# Worked example on crystals of space group P2_1/m: mean nearest-neighbour distances

The values in the table were not taken from experiment but calculated with PBEsol in VASP 6.6.1: they gave the mean nearest-neighbour distances of 14 crystals of space group P2_1/m. Unlike the other columns, the mean atomic mass was not calculated but taken from the chemical formula.

| crystal | mean atomic mass (u) | mean nearest-neighbour distance (Å) |
|---|---|---|
| Pb3TeSe2 | 151.2 | 3.08 |
| In2BiSb | 140.1 | 3.04 |
| Na5InGe2 | 46.9 | 2.87 |
| Ag2PdSn | 110.2 | 2.79 |
| Sn2SeS | 87.1 | 2.67 |
| Ta2Se3 | 119.8 | 2.57 |
| HgSiSe | 102.5 | 2.56 |
| VNiTe4 | 103.3 | 2.56 |
| TiTaSi4 | 56.9 | 2.50 |
| PdPtSi2 | 89.4 | 2.42 |
| CdPbO2 | 87.9 | 2.21 |
| ZrHfTiN3 | 59.9 | 2.19 |
| Ge2SiN4 | 32.8 | 1.78 |
| NaPH4O5 | 12.5 | 1.28 |

On the whole, the mean atomic mass was higher where the mean nearest-neighbour distance was larger. One exception was Na5InGe2. Its mean nearest-neighbour distance of 2.87 Å was larger than the 2.42 Å of PdPtSi2, but its mean atomic mass of 46.9 u was lower than the 89.4 u of PdPtSi2.

We also recorded an exception for Sn2SeS against HgSiSe. With mean nearest-neighbour distance values of 2.67 Å and 2.56 Å, Sn2SeS was the one with the larger mean nearest-neighbour distance, but its mean atomic mass (87.1 u) was lower than that of HgSiSe (102.5 u). The mean nearest-neighbour distance was largest for Pb3TeSe2 and smallest for NaPH4O5, with values of 3.08 Å and 1.28 Å.